The table below lists the density of states near the Fermi level and degree of spin polarisation near the Fermi level of 10 crystals that contain niobium, as calculated with rSCAN in VASP. The calculations start from structures that had already been relaxed at the PBEsol level. The mean atomic mass is included for reference. It is derived from the composition, not calculated.

| crystal | DOS within 0.2 eV of the Fermi level (states/eV per atom) | mean atomic mass (u) | degree of spin polarisation (%) |
|---|---|---|---|
| NbVO4 (Cmmm) | 0.4 | 35 | 82.7 |
| TiNb2O6 (P-3m1) | 0.9 | 37 | 7.9 |
| TiNbCrN3 (P3m1) | 0.3 | 39 | 13.4 |
| NbRuO4 (Cmmm) | 0.5 | 43 | 67.1 |
| ZrNbVN3 (Imm2) | 0.4 | 46 | 25.8 |
| Nb2VN3 (Immm) | 0.4 | 46 | 28.1 |
| Nb4CrN5 (P-6m2) | 0.2 | 49 | 59.6 |
| NbFeCoSi (F-43m) | 0.2 | 59 | 95.8 |
| NbCr2AlSe6 (R3) | 0.2 | 70 | 96.0 |
| Nb3Co3SiGe2 (P-62m) | 0.7 | 70 | 11.9 |

- In general, a higher degree of spin polarisation near the Fermi level goes together with a lower density of states near the Fermi level in this set, although the relation is not strict.
- One departure from this pattern concerns NbRuO4 and TiNbCrN3. The degree of spin polarisation near the Fermi level of NbRuO4 is higher (67.1 % against 13.4 %), while its density of states near the Fermi level is higher (0.5 states/eV per atom against 0.3 states/eV per atom).
- At the upper end of the degree of spin polarisation near the Fermi level values stands NbCr2AlSe6, with 96.0 %. At the lower end stands TiNb2O6, with 7.9 %.

Whether each of these crystals can actually be synthesized is not shown by such calculations. Some are known only as hypothetical structures.